Using PBE+U as implemented in GPAW, we computed the effective hole mass and band gap of 12 crystals that contain oxygen, and the table shows them side by side. Before these calculations, the crystal structures were relaxed with PBE. No calculation is behind the mean atomic mass. The formula of each crystal determines it.

| crystal | structure | hole mass (mₑ) | mean atomic mass (u) | band gap (eV) |
|---|---|---|---|---|
| ZnBe3O4 | Amm2 | 1.329 | 20 | 3.562 |
| LuYV2O8 | I-4 | 2.199 | 41 | 2.931 |
| YNbO4 | I4_1md | 2.071 | 41 | 2.802 |
| TaNbAg2O6 | R3 | 1.821 | 59 | 1.994 |
| Ta3SbO10 | Pm | 2.394 | 59 | 1.592 |
| CdFeCoSb2P6O24 | R3 | 4.931 | 30 | 1.288 |
| CdCo2Sb2P6O24 | R-3 | 4.184 | 30 | 1.257 |
| TaVO5 | Pm | 2.100 | 45 | 1.005 |
| MgCd2SnO4 | Pmm2 | 2.693 | 54 | 0.901 |
| Cu3AgO2 | R-3m | 0.643 | 55 | 0.816 |
| MnZnSO | P3m1 | 0.382 | 42 | 0.631 |
| Li3SbAs2O6 | C2/m | 1.397 | 32 | 0.598 |

No clear link between band gap and effective hole mass emerges from these rows. Of all the crystals listed, CdFeCoSb2P6O24 has the largest effective hole mass (4.931 mₑ) and MnZnSO the smallest effective hole mass (0.382 mₑ). Splitting the table helps: the 3 entries that contain cadmium average 3.936 mₑ in effective hole mass, the remaining ones 1.593 mₑ.

Whether every crystal here can actually be made is a question these calculations cannot answer, and some are known only on paper.